Density, formation energy, band gap and effective hole mass of crystals of space group Cm

Below are calculated values of density, formation energy, band gap and effective hole mass for 10 crystals of space group Cm. The calculations used PBEsol in VASP 6.6.1.

```
crystal         density (g/cm³)  formation energy (eV/atom)  band gap (eV)  hole mass (mₑ)
LiInMoO4                  3.733                     -1.7903          2.391            1.11
LiLu4CuAg2S8              6.319                     -1.4920          1.758            0.57
YAl2Ga4InN8               5.465                     -0.8174          1.637            2.28
Al3Ga3AsP5                3.477                     -0.4642          1.324            0.25
MgSi2SnN4                 4.433                     -0.8117          0.822            0.94
Pt4Se3S5                  7.542                     -0.4073          0.816            0.74
Cd3HgPb2Te4Se2            7.002                     -0.3268          0.733            0.47
Mg6SbAs3                  3.680                     -0.5318          0.590            0.15
Al2In4As5P                4.922                     -0.2709          0.384            0.08
Al3InSb3As                4.588                     -0.1448          0.323            0.13
```

YAl2Ga4InN8 has the largest effective hole mass in the table, at 2.28 mₑ. Al2In4As5P has the smallest, at 0.08 mₑ. Where the band gap is larger, the effective hole mass is mostly larger too. LiLu4CuAg2S8 has a larger band gap than MgSi2SnN4, at 1.758 eV against 0.822 eV. Yet its effective hole mass is smaller, at 0.57 mₑ against 0.94 mₑ.